Using VASP 6.6.1 with r2SCAN, I obtained work function and surface energy for 8 films with (100) faces that contain arsenic. These are listed in the table.

```
crystal          crystal structure    film  work function (eV)  surface energy (J/m²)
TaAs2(100)                    C2/m  16.2 Å                 5.0                   1.62
TaAsP(100)                    C2/m   8.0 Å                 5.0                   1.46
In3AsP2(100)                I4/mmm   7.8 Å                 4.9                   0.59
GaNiPdAs(100)               Pmn2_1   7.0 Å                 4.8                   1.23
In3As2N(100)                 I-4m2   6.1 Å                 4.7                   0.68
In2AgAsSe2(100)              I-4m2   6.4 Å                 4.7                   0.51
Ga2AgAsSe2(100)              I-4m2  10.0 Å                 4.5                   0.50
Sr2As(100)                  I4/mmm   4.8 Å                 2.2                   0.31
```

In most cases I see a larger work function go along with a higher surface energy. An exception is GaNiPdAs(100): its surface energy (1.23 J/m²) is higher than that of In3AsP2(100) (0.59 J/m²), yet its work function (4.8 eV) is smaller than that of In3AsP2(100) (4.9 eV).